## A table of Young's modulus and volume per atom for crystals that contain arsenic

The table lists the Young's modulus and volume per atom of 13 crystals that contain arsenic, which I calculated with PBEsol in the unnamed plane-wave code.

```
crystal,structure,Young's modulus (GPa),volume per atom (Å³)
B5SbAsP3,R3m,283.0,13.152
TiAs,rock salt,173.3,16.786
AlGa5As3P2N,Pm,115.6,19.693
Ga3As2P,P3m1,114.9,21.775
ZnCdSi2As4,I-4,96.0,22.459
GaAlAs2,P-4m2,103.4,22.762
Th4As3P,Im-3m,124.7,22.945
AlGaIn2AsP3,Cm,96.8,23.315
Ga2InAs3,I-4m2,89.2,24.446
Zn3Al3Sb2AsSe3,Cm,76.6,24.702
GaIn5As2P4,P1,83.9,25.296
AlGa3Bi2As2,Cm,73.2,26.920
AlGa3Bi3As,Pmm2,61.3,29.301
```

Broadly, the Young's modulus falls as the volume per atom rises across the table, though not in every case. Th4As3P and Ga3As2P go against this. Th4As3P has the larger volume per atom of the two (22.945 Å³ against 21.775 Å³), but its Young's modulus of 124.7 GPa is higher than the 114.9 GPa of Ga3As2P.